The volume per atom, minimum direct gap and formation energy given below were computed for 7 crystals of four elements at the LDA level, with GPAW 26.7.0 used for all runs.

| crystal | structure | volume per atom (Å³) | minimum direct gap (eV) | formation energy (eV/atom) |
|---|---|---|---|---|
| Ge2PbTe2Se | P3m1 | 26.01 | 0.4 | -0.22 |
| Ga3SbAsP | Imm2 | 23.19 | 0.3 | -0.24 |
| MgCdSi2P4 | I-4 | 20.34 | 1.3 | -0.33 |
| GaInTeSe | R3m | 28.14 | 0.3 | -0.39 |
| AlBAsN | P3m1 | 12.09 | 0.5 | -0.70 |
| Li2ZnSnS4 | I-42m | 20.03 | 1.7 | -0.98 |
| Mg2NbAlO6 | Fm-3m | 10.51 | 1.7 | -2.76 |

A higher formation energy mostly goes together with a larger volume per atom in this table. A counterexample is given by Ga3SbAsP and GaInTeSe. Although Ga3SbAsP has the higher formation energy (-0.24 eV/atom against -0.39 eV/atom), a smaller volume per atom is obtained for it (23.19 Å³ against 28.14 Å³). The lowest formation energy is obtained for Mg2NbAlO6 (-2.76 eV/atom) and the highest formation energy for Ge2PbTe2Se (-0.22 eV/atom).